The net spin moment per atom and density of states near the Fermi level in the following table are calculated values. They were obtained with PBEsol in FLEUR for 9 crystals of three elements. For the structure relaxation, PBE was used, which is not the method behind the values shown here.

| crystal | structure | net moment per atom (μB) | DOS within 0.2 eV of the Fermi level (states/eV per atom) |
|---|---|---|---|
| Ru4SiPb | P-6m2 | 0.205 | 1.4 |
| HfVN2 | P4/mmm | 0.322 | 0.7 |
| AlCo2Ni | P-6m2 | 0.846 | 1.2 |
| Co2RhIr | R-3m | 0.975 | 1.5 |
| SmAl2Pd2 | I4/mmm | 1.202 | 2.4 |
| CrBrCl | P4/nmm | 1.333 | 1.4 |
| FeCoPd2 | F-43m | 1.358 | 1.0 |
| MnFe2Co2 | Fmmm | 1.784 | 1.4 |
| MnFeCo2 | P2/m | 2.137 | 1.1 |

Of all crystals in the table, SmAl2Pd2 has the highest density of states near the Fermi level (2.4 states/eV per atom), and HfVN2 has the lowest density of states near the Fermi level (0.7 states/eV per atom). In this table, the net spin moment per atom and the density of states near the Fermi level show no clear relation.